Table of density of states near the Fermi level and work function for films with (101) faces

Below are density of states near the Fermi level and work function of 11 films with (101) faces. All values were calculated in the unnamed code with PBEsol.

```
crystal         crystal structure                     film  DOS within 0.2 eV of the Fermi level (states/eV per atom)  work function (eV)
Th3Si2(101)                P4/mbm                    3.6 Å                                                      1.410                3.23
Th4CuAu(101)                    –   9 Å, Au at the surface                                                      1.305                3.43
Zr2Rh(101)                 I4/mcm                   10.5 Å                                                      1.258                3.83
Fe3Ni5Ru2(101)                  –  10 Å, Ru at the surface                                                      1.220                5.33
Ta3V13Pt2(101)                  –  11 Å, Ta at the surface                                                      0.999                3.88
Cu2PS4(101)                 I-42m                   13.8 Å                                                      0.869                5.69
Ti4NbRu5(101)                P4/m                    8.4 Å                                                      0.780                3.82
Nb4Sn3(101)                I4/mmm                    7.0 Å                                                      0.725                3.78
TlNi2S2(101)               I4/mmm                    3.6 Å                                                      0.610                4.64
NiRuSi4(101)               P4/mmm                    9.5 Å                                                      0.522                5.05
La2BiTe(101)             I4_1/amd                   11.6 Å                                                      0.451                3.35
```

These entries show no clear dependence of the work function on the density of states near the Fermi level. The mean work function is 5.01 eV among the 3 crystals that contain nickel and 3.88 eV among the others. The work function ranges from 3.23 eV for Th3Si2(101) to 5.69 eV for Cu2PS4(101).